## Summary of density and volume per atom for crystals of two elements

The table below lists the density and volume per atom of 15 crystals of two elements, as calculated with PBE+D3(BJ) in VASP. The mean atomic mass is not a calculated result. It follows directly from the chemical formula.

```
crystal,structure,mean atomic mass (u),density (g/cm³),volume per atom (Å³)
TiC,WC type,29.94,4.7,10.49
CdI2,CdI2 type,122.07,5.7,35.51
YZr2,R-3m,90.45,6.0,25.08
MoS2,P1,53.36,5.1,17.21
GaSe,P6_3/mmc,74.35,5.0,24.61
BiS,CsCl type,120.52,9.0,22.26
SnO,CsCl type,67.35,7.5,14.91
BePd,CsCl type,57.72,8.8,10.84
BC,P6_3/mmc,11.41,2.4,8.01
YAs,rock salt,81.91,5.7,23.85
BaSi,Cmcm,82.71,4.5,30.51
NbC,rock salt,52.46,7.9,10.99
NbH2,fluorite,31.64,6.9,7.61
InSe8,P-3m1,82.95,4.7,29.22
CuCl,wurtzite,49.50,4.3,19.05
```

- A tendency is apparent: where the volume per atom is larger, the mean atomic mass is usually higher as well.
- One exception is BaSi, compared with BiS. Although the volume per atom of BaSi is larger (30.51 Å³ against 22.26 Å³), its mean atomic mass (82.71 u) is lower than that of BiS (120.52 u).
- A mean volume per atom of 9.83 Å³ is obtained for the 3 crystals that contain carbon, against 21.72 Å³ for all others.